**Point defects in crystals that contain silicon and their calculated distance to the site's neighbours and gap between filled and empty levels**

VASP calculations at the r2SCAN level were carried out for 10 point defects in crystals that contain silicon, and the resulting distance to the site's neighbours and gap between filled and empty levels are tabulated below.

| crystal | crystal structure | defect | mean distance to neighbours (Å) | gap between filled and empty levels (eV) |
|---|---|---|---|---|
| SiGe2C3 | Cm | In-doped, cell of 36 atoms | 2.21 | 0.00 |
| Si7SnC8 | Cm | In-doped, cell of 32 atoms | 2.15 | 0.00 |
| Si7Sn | P-4m2 | 3.57% Ga | 2.40 | 0.00 |
| SiO2 | P4_2/mnm | Li-doped, cell of 24 atoms | 1.91 | 0.00 |
| HfSiC2 | R3m | Ta-doped, cell of 28 atoms | 2.05 | 0.00 |
| RuSi | P2_13 | Ge-doped, cell of 32 atoms | 2.74 | 0.25 |
| Si2Sn | Cm | 8.33% C | 2.11 | 0.28 |
| KLaSiS4 | P2_1/m | 12.5% Cl | 2.90 | 0.82 |
| Mg2Si2AsP3 | C2 | Bi-doped, cell of 64 atoms | 2.69 | 1.41 |
| SiTe2 | – | Sn-doped, sheet, cell of 24 atoms | 2.77 | 1.53 |

Crystals with a larger distance to the site's neighbours tend to have a larger gap between filled and empty levels as well. Against this trend, the gap between filled and empty levels of Si7Sn with 3.57% Ga (0.00 eV) is smaller than that of Si2Sn with 8.33% C (0.28 eV), even though the distance to the site's neighbours of Si7Sn with 3.57% Ga (2.40 Å) is larger than that of Si2Sn with 8.33% C (2.11 Å). A close match in the distance to the site's neighbours is found between Ge-doped RuSi and Sn-doped SiTe2 (2.74 Å and 2.77 Å). Their gaps between filled and empty levels, 0.25 eV and 1.53 eV, are clearly apart. The mean gap between filled and empty levels amounts to 0.00 eV among the 3 crystals that contain carbon and to 0.61 eV among the rest.